Band gaps for a set of crystals of space group P3m1

Below are the band gaps of 10 crystals of space group P3m1. The values are results of revPBE calculations carried out with FLEUR MaX-R8.1. The geometries were taken from earlier relaxations with LDA. The mean atomic mass given in the table is obtained from the formula, not from the calculations.

| crystal | mean atomic mass (u) | band gap (eV) |
|---|---|---|
| AlBN2 | 16.45 | 4.2 |
| ScAlN2 | 24.99 | 3.4 |
| GaAlN2 | 31.18 | 3.1 |
| InAlN2 | 42.45 | 1.1 |
| Zn2SeS | 60.45 | 1.8 |
| Ni2PdPtSi2 | 79.18 | 0.0 |
| Ni2AuPtSi2 | 94.27 | 0.0 |
| TaWC2 | 97.20 | 0.0 |
| TaWCN | 97.70 | 0.0 |
| TaWN2 | 98.20 | 0.0 |

Separating the 4 crystals that contain aluminium from the others gives mean band gaps of 3.0 eV and 0.3 eV, respectively. Crystals with a larger band gap mostly have a lower mean atomic mass. One exception is Zn2SeS. Its band gap is larger than that of InAlN2 (1.8 eV against 1.1 eV), but its mean atomic mass, 60.45 u, is higher than that of InAlN2, 42.45 u.